The table lists the change in volume per atom and maximum gap near the Fermi level of 20 point defects in crystals that contain oxygen. All values were calculated with r2SCAN in VASP.

| crystal | crystal structure | defect | change in volume (%) | max. gap near the Fermi level (eV) |
|---|---|---|---|---|
| K2NbBiO6 | Fm-3m | Zr-doped, cell of 40 atoms | 0.20 | 0.72 |
| Mg2Zn3O5 | Cm | 25% Au | 3.17 | 0.74 |
| VMnCuO4 | Cmcm | Sn-doped, cell of 28 atoms | 1.95 | 0.96 |
| In2O3 | R-3c | 16.7% N | 2.00 | 0.97 |
| HfSnO4 | Pmn2_1 | 12.5% N | 1.58 | 1.22 |
| AlGaCu2O4 | P-3m1 | 12.5% Mg | 1.10 | 1.24 |
| RbNa2BO3 | Pmmn | Si-doped, cell of 28 atoms | 4.72 | 1.58 |
| LiNbO3 | R3c | 25% Ru | 0.78 | 1.63 |
| GeSnO4 | Cmmm | 12.5% Ta | 2.45 | 1.80 |
| Zn2GeSnO6 | R3 | Al-doped, cell of 40 atoms | 0.73 | 1.93 |
| CsO | Immm | S-doped, cell of 32 atoms | 3.78 | 2.05 |
| MgZnSiO4 | Cm | Ga-doped, cell of 28 atoms | 2.55 | 2.24 |
| BiVO4 | I4_1/amd | Ti-doped, cell of 36 atoms | -0.45 | 2.49 |
| Ta2O5 | C2/m | 25% Sn | 13.65 | 2.50 |
| Na2MgC2O6 | R-3 | Hg-doped, cell of 44 atoms | 3.20 | 2.75 |
| YVO4 | I4_1/amd | Ge-doped, cell of 36 atoms | 0.35 | 3.21 |
| KAlSiO4 | P6_3 | 4.17% N | 0.75 | 3.87 |
| Zr3HfO8 | P-4m2 | 16.7% Y | 2.13 | 4.66 |
| Li3ClO | Pm-3m | F-doped, cell of 40 atoms | 2.78 | 5.47 |
| CsHSO4 | P2_1/c | Rb-doped, cell of 28 atoms | -2.70 | 6.38 |

Ta2O5 with 25% Sn has the largest change in volume per atom in the table, at 13.65 %. Rb-doped CsHSO4 has the smallest, at -2.70 %. The maximum gap near the Fermi level does not follow the change in volume per atom in any clear way here.